Crystals of space group R-3m and their computed formation energy, density and volume per atom

We computed formation energy, density and volume per atom with PBE in VASP 6.6.1 for 12 crystals of space group R-3m, and the table gives the results. The mean atomic mass in the table is not a calculated result: it follows directly from the chemical formula.

| crystal | mean atomic mass (u) | formation energy (eV/atom) | density (g/cm³) | volume per atom (Å³) |
|---|---|---|---|---|
| Na2ICl | 52 | -1.571 | 3.007 | 28.8 |
| Ge4SnSe5 | 80 | -0.251 | 5.639 | 23.7 |
| Mg8As4Br3Cl | 48 | -0.902 | 3.467 | 23.0 |
| Ge7Se5S2 | 69 | -0.206 | 5.232 | 21.9 |
| CuSbS2 | 62 | -0.090 | 5.415 | 19.1 |
| LiCuCl2 | 35 | -1.023 | 3.432 | 17.1 |
| AlCu2Ag | 65 | -0.079 | 7.703 | 14.1 |
| Ni3RuSi8 | 42 | -0.347 | 5.017 | 13.8 |
| YIn3N4 | 61 | -0.206 | 7.542 | 13.5 |
| Zr5C2N3 | 52 | -1.466 | 6.920 | 12.5 |
| Zr2Nb3N5 | 53 | -1.300 | 7.808 | 11.3 |
| HfTi6C7 | 39 | -0.884 | 6.191 | 10.5 |

As a rule, crystals with a larger volume per atom here have a lower density, though not every pair follows it. Look at Ge4SnSe5 and LiCuCl2 to see that the rule is not strict: Ge4SnSe5 has a larger volume per atom (23.7 Å³ against 17.1 Å³), but a higher density (5.639 g/cm³ against 3.432 g/cm³).

Density depends on both mass and volume. For Ge4SnSe5 the larger volume per atom is outweighed by heavier atoms, 80 u on average compared with 35 u for LiCuCl2, so Ge4SnSe5 ends up denser. Taking the 3 crystals that contain chlorine on their own gives a mean volume per atom of 23.0 Å³, against 15.6 Å³ for the others.